We calculated the density of states near the Fermi level, volume per atom and formation energy of 15 crystals of three elements with PBE in VASP. The table gives the values. The mean atomic mass in the table was not a result of the calculations but followed from the formula of each crystal.

```
crystal,structure,DOS within 0.2 eV of the Fermi level (states/eV per atom),volume per atom (Å³),mean atomic mass (u),formation energy (eV/atom)
CrMoN2,Pmm2,0.656,9.197,43.99,-0.395
MgSnS2,P4/mmm,0.063,21.781,51.78,-0.796
CuAg5Sn2,Pm,0.278,18.665,105.04,0.010
Si5GeC2,Cm,0.242,15.472,29.63,0.440
TiRu2W,P4/mmm,0.723,14.705,108.46,-0.254
Co3PtSi4,P4mm,0.799,12.269,60.53,-0.417
Mg3TeO2,P-3m1,0.202,14.719,38.75,-1.628
Cr2CuS4,P2/m,0.537,16.615,42.25,-0.529
Cr3Co3Ge2,P-6m2,1.175,11.656,59.76,0.000
Hf2NbO6,P-3m1,0.699,10.738,60.65,-3.075
AgAu2Sn,F-43m,0.274,19.745,155.13,-0.026
Si3Sn2Pb3,R3m,0.139,32.378,117.91,0.335
Ca2Cd3Si,R-3m,0.482,24.107,74.25,-0.242
TiNi4Si3,R3,0.673,12.108,45.86,-0.462
HfTi2Si2,I4/mmm,0.685,16.551,66.08,-0.614
```

The density of states near the Fermi level ranged from 0.063 states/eV per atom for MgSnS2 to 1.175 states/eV per atom for Cr3Co3Ge2, so these two crystals had the lowest and the highest density of states near the Fermi level in the set. On the whole, the volume per atom was smaller where the density of states near the Fermi level was higher, although the tendency was not strict. Comparing TiRu2W with CrMoN2 went against the tendency: the density of states near the Fermi level of TiRu2W was higher (0.723 states/eV per atom against 0.656 states/eV per atom), yet its volume per atom was larger (14.705 Å³ against 9.197 Å³). Among the crystals in the table, 4 contain tin. Their mean density of states near the Fermi level came to 0.189 states/eV per atom, while the remaining crystals averaged 0.625 states/eV per atom.

Volumes calculated with PBE are usually slightly larger than measured, so the densities reported here were likely slightly low.